## Calculated density, minimum direct gap and mean nearest-neighbour distance for crystals of three elements

For 14 crystals of three elements, the density, minimum direct gap and mean nearest-neighbour distance were calculated at the r2SCAN0 level using VASP. The results are collected in the following table. Note on the columns: the mean atomic mass is obtained from the formula, not from the calculations.

| crystal | structure | density (g/cm³) | minimum direct gap (eV) | mean nearest-neighbour distance (Å) | mean atomic mass (u) |
|---|---|---|---|---|---|
| SrSiO3 | cubic perovskite | 5.647 | 7.0 | 1.97 | 32.7 |
| GaAgSe2 | P-4m2 | 5.675 | 1.9 | 2.47 | 83.9 |
| AlCuTe2 | I-42d | 5.268 | 3.2 | 2.60 | 86.4 |
| InCuSe2 | I-42d | 5.718 | 1.8 | 2.48 | 84.1 |
| YGaN2 | R-3m | 6.593 | 4.3 | 2.24 | 46.7 |
| ScInS2 | R-3m | 4.090 | 3.0 | 2.74 | 56.0 |
| ScRhTe | half-Heusler | 7.527 | 2.0 | 2.70 | 91.8 |
| NaScS2 | R-3m | 2.749 | 4.7 | 2.66 | 33.0 |
| ScRhSe | half-Heusler | 6.930 | 0.9 | 2.60 | 75.6 |
| CsNa2Bi | Heusler | 4.772 | 1.6 | 3.53 | 97.0 |
| CsNa2As | Heusler | 3.752 | 2.3 | 3.32 | 63.5 |
| KScS2 | R-3m | 2.686 | 4.7 | 2.74 | 37.0 |
| GaAgTe2 | P-4m2 | 5.935 | 1.4 | 2.67 | 108.2 |
| AgGaS2 | P-4m2 | 4.710 | 2.9 | 2.35 | 60.4 |

The largest minimum direct gap in the table belongs to SrSiO3, with 7.0 eV. The smallest belongs to ScRhSe, with 0.9 eV. The minimum direct gap and the mean atomic mass tend to run in opposite directions: where the minimum direct gap is larger, the mean atomic mass is usually lower. An exception: ScRhTe has a larger minimum direct gap than ScRhSe (2.0 eV and 0.9 eV), but the mean atomic mass of ScRhTe, 91.8 u, is higher than that of ScRhSe, 75.6 u. Another counterexample follows from the values for AlCuTe2 and CsNa2As. The minimum direct gap is 3.2 eV for AlCuTe2 and 2.3 eV for CsNa2As, and the mean atomic mass is 86.4 u for AlCuTe2 and 63.5 u for CsNa2As, so AlCuTe2 has the larger minimum direct gap but its mean atomic mass is higher. The 3 crystals that contain selenium have a mean minimum direct gap of 1.5 eV. The others have a mean of 3.4 eV.